**Crystals that contain tungsten: calculated formation energy, net spin moment per atom, volume per atom and density of states near the Fermi level**

The table below lists the formation energy, net spin moment per atom, volume per atom and density of states near the Fermi level of 10 crystals that contain tungsten, all calculated with PBEsol in VASP 6.6.1.

```
crystal    structure  formation energy (eV/atom)  net moment per atom (μB)  volume per atom (Å³)  DOS within 0.2 eV of the Fermi level (states/eV per atom)
Cr3WSb4         P2/m                        0.28                       1.0                19.678                                                       0.64
MnWO4           Cmmm                       -1.96                       0.7                10.689                                                       0.33
Co2CuW          P3m1                        0.29                       0.6                12.255                                                       1.09
Co3Ru2W         P3m1                        0.20                       0.5                12.378                                                       1.16
Fe3WSb4         P2/m                        0.13                       0.4                17.836                                                       0.80
MnW3            R-3m                        0.11                       0.3                14.664                                                       0.81
CoNiW2Si2       R-3m                        0.12                       0.2                14.595                                                       0.52
Nb2CrWN4        Amm2                       -0.95                       0.2                 9.913                                                       0.38
CoNiW2        P4/mmm                        0.22                       0.1                12.997                                                       1.23
CrWSbO        P4/nmm                       -0.45                       0.0                18.797                                                       0.38
```

- As a rule, crystals with a higher density of states near the Fermi level also tend to have a higher formation energy, though the tendency is not strict.
- The tendency breaks down for Co3Ru2W and Cr3WSb4: Co3Ru2W has the higher density of states near the Fermi level of the two (1.16 states/eV per atom against 0.64 states/eV per atom), yet its formation energy (0.20 eV/atom) is lower than that of Cr3WSb4 (0.28 eV/atom).
- In this set, no crystal exceeds CoNiW2 in density of states near the Fermi level (1.23 states/eV per atom), and none falls below MnWO4 (0.33 states/eV per atom).